Calculated values of the elastic constant C12, elastic constant C44 and minimum optical phonon frequency for 15 crystals that contain indium are summarized below. The calculations used r2SCAN as implemented in VASP 6.6.1.

```
crystal      structure  C12 (GPa)  C44 (GPa)  min. optical phonon at Γ (cm⁻¹)
InAu3       Cu3Au type      121.1      16.87                            44.64
InNiSb    half-Heusler       65.4      32.93                           140.20
In3P2N            P3m1       54.4      30.59                            46.84
InBP2              R3m       52.9      51.10                            96.74
In4SbP3          P-43m       47.1      39.90                            57.52
InCdPS             R3m       46.7      21.95                            48.04
InBAsP             R3m       46.1      46.46                            76.61
AlInAs2           P3m1       45.7      28.65                            57.88
Ga2InAs3          P3m1       39.7      35.02                            47.81
AlInSbP            R3m       38.4      28.24                            55.12
InAlSb2           P3m1       33.7      21.69                            40.18
AlIn2Sb3          P3m1       30.9      22.36                            36.16
In4Sb3P          P-4m2       21.9      31.38                            33.81
AlIn4Sb5         I-4m2       19.9      31.23                            36.31
InBiTe2           R-3m       15.6      35.92                            38.99
```

As a rule, though not without exceptions, the crystals with the higher minimum optical phonon frequencies also show the higher elastic constants C12. An example that departs from the trend is InBAsP. Its minimum optical phonon frequency of 76.61 cm⁻¹ lies above the 44.64 cm⁻¹ of InAu3, yet its elastic constant C12 is lower: 46.1 GPa against 121.1 GPa. The same kind of deviation appears for AlInAs2 relative to In3P2N, since AlInAs2 combines a higher minimum optical phonon frequency (57.88 cm⁻¹, compared with 46.84 cm⁻¹) with a lower elastic constant C12 (45.7 GPa, compared with 54.4 GPa). Of all entries, InAu3 shows the highest elastic constant C12 and InBiTe2 the lowest, at 121.1 GPa and 15.6 GPa respectively.